# Minimum direct gap and mean nearest-neighbour distance across a set of crystals of space group Ibam

Each row of the table is one of 14 crystals of space group Ibam, and the columns give the minimum direct gap and mean nearest-neighbour distance. These values were obtained by calculation with PBE in VASP.

| crystal | minimum direct gap (eV) | mean nearest-neighbour distance (Å) |
|---|---|---|
| Sr2SBr2 | 3.109 | 2.9458 |
| Na2ZnS2 | 2.367 | 2.5445 |
| K2CdAu4S4 | 2.120 | 2.5369 |
| KAuTe5 | 0.534 | 2.8427 |
| Na2ZnSe2 | 1.802 | 2.6765 |
| Sr2I2O | 3.297 | 2.8038 |
| KAuS5 | 1.814 | 2.3039 |
| Na2CdAu4S4 | 1.898 | 2.4770 |
| Ba2I2O | 3.298 | 2.9860 |
| K2NaAlAs2 | 1.240 | 2.8937 |
| K2NaInAs2 | 0.601 | 3.0343 |
| Na2ZnO2 | 1.399 | 2.1325 |
| K2NaGaP2 | 1.310 | 2.8037 |
| Cs2CdAu4S4 | 2.145 | 2.5957 |

The largest mean nearest-neighbour distance belongs to K2NaInAs2 (3.0343 Å), the smallest to Na2ZnO2 (2.1325 Å). The minimum direct gap and the mean nearest-neighbour distance do not follow each other in any clear way across these crystals. In Na2ZnO2 2.1325 Å, Na2ZnS2 2.5445 Å, Na2ZnSe2 2.6765 Å, a single element is replaced by the next one down its group each time, and the mean nearest-neighbour distance goes up with each replacement.